Density of states near the Fermi level and lattice parameter c of crystals with the wurtzite structure

This table gathers calculated values of the density of states near the Fermi level and lattice parameter c for 10 crystals with the wurtzite structure. All of them come from r2SCAN calculations run in the unnamed code.

```
crystal  DOS within 0.2 eV of the Fermi level (states/eV per atom)  c (Å)
MnO                                                           0.05   5.33
WP                                                            0.61   8.08
GePb                                                          0.10   7.36
WC                                                            0.23   5.96
GeSn                                                          0.02   7.12
NbN                                                           0.25   6.01
PaN                                                           1.18   6.54
WAs                                                           0.89   8.68
CuO                                                           1.10   5.34
TaN                                                           0.17   6.09
```

Sorting the table by density of states near the Fermi level does not bring the lattice parameter c into any recognisable order. Among all entries, PaN shows the highest density of states near the Fermi level and GeSn the lowest density of states near the Fermi level, with values of 1.18 states/eV per atom and 0.02 states/eV per atom respectively.